### A comparison of bulk modulus, Poisson's ratio and volume per atom across crystals that contain copper

For 14 crystals that contain copper, we collect here the bulk modulus, Poisson's ratio and volume per atom as obtained from PBEsol calculations carried out in the unnamed plane-wave code.

\begin{tabular}{lrrrr}
\hline
crystal & structure & bulk modulus (GPa) & Poisson's ratio & volume per atom (Å³) \\
\hline
CuAgSi4P6 & Cm & 99.8 & 0.29 & 18.384 \\
NiCuRu2 & P3m1 & 249.1 & 0.32 & 12.370 \\
Al2Cu2TeS3 & C2 & 79.8 & 0.32 & 19.957 \\
Th8Cd3Cu & P422 & 75.5 & 0.33 & 27.341 \\
Zr2Ti2CuAg & P4mm & 119.6 & 0.34 & 17.657 \\
Cu2HgSiSe4 & I-42m & 69.5 & 0.34 & 22.044 \\
Mg2AlCuTe4 & I-42m & 45.1 & 0.34 & 29.950 \\
In2Cu2Se3S & C2 & 66.1 & 0.34 & 23.188 \\
Al2CuRh & Heusler & 170.7 & 0.35 & 13.090 \\
AlIn2Cu3O6 & C2/m & 148.9 & 0.36 & 12.305 \\
CdCu2SnTe4 & Aem2 & 48.6 & 0.36 & 29.564 \\
La2CuAu & P4/mmm & 64.4 & 0.36 & 24.327 \\
Cu3W4 & P6/mmm & 270.1 & 0.39 & 13.703 \\
CdCu3SiSnO8 & R3m & 142.0 & 0.40 & 11.198 \\
\hline
\end{tabular}

A higher bulk modulus generally goes along with a smaller volume per atom in this set. Not every pair follows this pattern. Although Cu3W4 has a higher bulk modulus than CdCu3SiSnO8, 270.1 GPa versus 142.0 GPa, its volume per atom of 13.703 Å³ is larger than that of CdCu3SiSnO8, which is 11.198 Å³. If we separate the 3 crystals that contain tellurium from the rest, their mean volume per atom is 26.490 Å³, against 17.782 Å³ for the others.